**Table: bulk modulus, elastic constant C44 and density of crystals of space group P-6m2**

I've put the bulk modulus, elastic constant C44 and density of 7 crystals of space group P-6m2 into the table below. The figures come from PET-OMat-S calculations run in UPET.

| crystal | bulk modulus (GPa) | C44 (GPa) | density (g/cm³) |
|---|---|---|---|
| TaNb2C3 | 268.6 | 50 | 9.524 |
| ZrHfNi6 | 177.8 | 65 | 9.965 |
| Fe7Si4 | 173.2 | 45 | 6.416 |
| Co3NiCu3Hg | 149.1 | 42 | 10.376 |
| Cr4GaInC2 | 139.6 | 100 | 7.211 |
| Ti2SiGe | 99.0 | 100 | 4.637 |
| MgZrHg6 | 58.8 | 15 | 12.224 |

Broadly, the higher the density, the lower the elastic constant C44, though the rule is not strict. There are exceptions, such as ZrHfNi6 compared with Fe7Si4. The density is higher for ZrHfNi6, at 9.965 g/cm³ rather than 6.416 g/cm³, and yet the elastic constant C44 is higher, at 65 GPa rather than 45 GPa. The density is highest for MgZrHg6, at 12.224 g/cm³, and lowest for Ti2SiGe, at 4.637 g/cm³.